# Crystals that contain selenium: calculated volume per atom and density

Using VASP 6.6.1 at the PBE+D3(BJ) level, I obtained the volume per atom and density for 11 crystals that contain selenium, as tabulated below. Unlike the other columns, the mean atomic mass requires no calculation and is derived from the formula alone.

```
crystal        structure  mean atomic mass (u)  volume per atom (Å³)  density (g/cm³)
GaCuSeS            P-3m1                  61.1                 20.48             4.95
Ge4Se7S               Pm                  72.9                 21.86             5.54
Ti5Te4Se5S          P3m1                  78.4                 22.38             5.82
GaIn3Se2S2          P3m1                  79.5                 26.50             4.98
Ga2In2TeSeS2        P31m                  80.0                 26.74             4.97
Sc2GeTe2Se2          R3m                  82.2                 26.67             5.12
In4Se3S              R3m                  91.0                 28.52             5.30
Ti2WMoTe3Se4S         Pm                  92.2                 21.60             7.09
ReWSe2S2           P-3m1                  98.7                 18.29             8.96
TaMoTe2Se2         P-6m2                 115.0                 22.39             8.53
HfPtTe2Se2            Pm                 131.1                 24.40             8.92
```

ReWSe2S2 shows the highest density in the table, 8.96 g/cm³, while GaCuSeS shows the lowest, 4.95 g/cm³. As a rule, though not without exceptions, the crystals with a higher mean atomic mass are also those whose density is higher. Compare Ga2In2TeSeS2 and Ge4Se7S. The mean atomic mass of Ga2In2TeSeS2 is higher (80.0 u against 72.9 u), but its density is lower (4.97 g/cm³ against 5.54 g/cm³), contrary to the tendency. I find Ga2In2TeSeS2 less dense than Ge4Se7S despite its heavier atoms. The reason is the volume per atom, 26.74 Å³ for Ga2In2TeSeS2 against 21.86 Å³ for Ge4Se7S, since density is the mean atomic mass divided by that volume. Among the crystals, 3 contain gallium. Their mean density is 4.97 g/cm³, compared with 6.91 g/cm³ for the others.